This table reports calculated band gap, minimum optical phonon frequency, maximum zone-centre phonon frequency without LO shift and mean nearest-neighbour distance for 10 crystals that contain oxygen. The calculations were made with AM05 in VASP 6.6.1.

```
crystal	structure	band gap (eV)	min. optical phonon at Γ (cm⁻¹)	max. phonon at Γ, no LO shift (cm⁻¹)	mean nearest-neighbour distance (Å)
ScPb2SbO6	Fm-3m	2.73	-153.0	803.20	2.1619
BPO4	I-4	7.45	217.1	1109.05	1.4779
ZrHfO4	P-4m2	4.24	87.5	654.46	2.0629
ScPb2BiO6	Fm-3m	1.94	-193.0	763.38	2.2308
GaInCu2O4	P-3m1	0.49	42.5	719.15	1.9011
Bi2SeO2	I4/mmm	0.44	50.5	441.02	2.5053
La3ZrO	Pm-3m	0.00	85.8	318.42	2.7117
ZrSiO4	F-43m	5.20	53.1	1046.84	1.6825
SrPbO3	cubic perovskite	0.00	-120.8	640.32	2.3095
SiO2	Pa-3	4.45	320.6	808.11	1.8194
```

Crystals with a larger band gap mostly have a higher maximum zone-centre phonon frequency without LO shift as well. Compared with ScPb2BiO6, ZrHfO4 has a larger band gap, 4.24 eV against 1.94 eV. Its maximum zone-centre phonon frequency without LO shift, however, is lower: 654.46 cm⁻¹ for ZrHfO4 and 763.38 cm⁻¹ for ScPb2BiO6. Negative entries in this table of phonon frequencies denote imaginary frequencies, and they show that the structure is not stable as given. Such calculations cannot establish that all of these crystals can be made. Some of them have only been described on paper.